For this numerical experiment the formation energy and net spin moment per atom of 18 crystals that contain barium were calculated with PBE+U, using VASP, and the results are collected in the following table. The mean atomic mass in the table is not a result of the calculations but follows directly from the chemical formula.

| crystal | structure | formation energy (eV/atom) | mean atomic mass (u) | net moment per atom (μB) |
|---|---|---|---|---|
| BaVSi2O7 | Cmcm | -3.144 | 32.4 | 0.09 |
| Ba2YVO6 | Fm-3m | -3.210 | 51.1 | 0.00 |
| Ba2LiMn3O6 | Fmmm | -2.232 | 45.2 | 0.83 |
| Ba2Sr2Mn3F14 | P-62m | -3.647 | 41.9 | 0.24 |
| Ba2MnSO6 | Fm-3m | -2.259 | 45.8 | 0.00 |
| Ba4SrV5O15 | P1 | -2.886 | 45.3 | 0.12 |
| Ba3Sr2Cr5O15 | Cmmm | -2.534 | 43.5 | 0.40 |
| CsBaVO3 | Cmce | -2.437 | 61.5 | 0.00 |
| Ba3ScNiO6 | R-3c | -2.790 | 55.6 | 0.09 |
| BaScNiF7 | C2/c | -3.638 | 37.4 | 0.20 |
| BaSr2Cr2O6 | I4/mmm | -2.714 | 46.6 | 0.55 |
| Ba3Cr4O9 | R-3 | -2.548 | 47.7 | 0.00 |
| Ba4Cr3MoO12 | I4/mmm | -2.662 | 49.7 | 0.10 |
| BaFe2Si2O8 | P-3c1 | -2.729 | 33.3 | 0.00 |
| BaMn2O4 | Cmcm | -2.275 | 44.5 | 1.14 |
| BaNi2Bi2O7 | R32 | -1.540 | 65.4 | 0.00 |
| BaY2FeO5 | P4/mbm | -3.176 | 50.1 | 0.44 |
| Ba4Mn3WO12 | Im-3m | -2.594 | 54.5 | 0.55 |

Averaged over the 5 crystals that contain manganese, the net spin moment per atom comes to 0.55 μB, compared with 0.15 μB for the others. No evident connection between the net spin moment per atom and the mean atomic mass can be read from the table.